# Density and volume per atom for a set of crystals of space group R-3m

This entry records calculated density and volume per atom for 15 crystals of space group R-3m. All values were obtained with r2SCAN as implemented in the unnamed code.

\begin{tabular}{lrr}
\hline
crystal & density (g/cm³) & volume per atom (Å³) \\
\hline
Pb4TeS3 & 7.7 & 28.528 \\
LiSn2As2 & 5.5 & 23.840 \\
NaPt4Sb2 & 12.4 & 19.984 \\
Sc2Al3Ga & 3.8 & 17.689 \\
Ni3Au3Sn2 & 12.9 & 16.221 \\
TlCuO2 & 8.2 & 15.262 \\
RuW & 16.0 & 14.784 \\
TaW2C & 16.6 & 14.038 \\
NiCuSi4 & 4.7 & 13.851 \\
HfCo3 & 11.5 & 12.832 \\
Sc2AlIn2N5 & 6.1 & 11.252 \\
Nb4MoN5 & 8.4 & 10.608 \\
Ti4C3O & 5.0 & 10.114 \\
BaHfH6 & 7.3 & 9.152 \\
Al2CuB6 & 4.0 & 8.447 \\
\hline
\end{tabular}

Pb4TeS3 shows the largest volume per atom, 28.528 Å³, whereas Al2CuB6 shows the smallest, 8.447 Å³. Within this set, the density shows no evident dependence on the volume per atom. Density is the ratio of the mean atomic mass to the volume per atom. When these are given in u and Å³, the ratio times 1.6605 is the density in g/cm³. For TaW2C and NiCuSi4 the volume per atom is 14.038 Å³ and 13.851 Å³, nearly equal, whereas the density is clearly different, 16.6 g/cm³ and 4.7 g/cm³.